Here are 6 crystals with the antifluorite structure. We calculated their lattice parameter a, density and minimum direct gap with LAK, using VASP.

| crystal | a (Å) | density (g/cm³) | minimum direct gap (eV) |
|---|---|---|---|
| Be2C | 4.3196 | 2.5 | 4.742 |
| Na2O | 5.4954 | 2.5 | 2.730 |
| Rb2S | 7.7694 | 2.9 | 2.623 |
| Rb2Te | 8.5791 | 3.1 | 2.318 |
| Rb2Se | 8.0611 | 3.2 | 2.400 |
| Rb2O | 6.7951 | 4.0 | 2.277 |

The lattice parameter a runs from 4.3196 Å for Be2C up to 8.5791 Å for Rb2Te. Now compare the lattice parameter a with the minimum direct gap. A larger lattice parameter a mostly comes with a smaller minimum direct gap. The trend isn't perfect. Compare Rb2Se with Rb2O. Lattice parameter a: 8.0611 Å and 6.7951 Å. Minimum direct gap: 2.400 eV and 2.277 eV. So Rb2Se has the larger lattice parameter a, but its minimum direct gap is larger. Take Rb2O 6.7951 Å, Rb2S 7.7694 Å, Rb2Se 8.0611 Å, Rb2Te 8.5791 Å. One element swaps for the next one down the group. The lattice parameter a rises each time.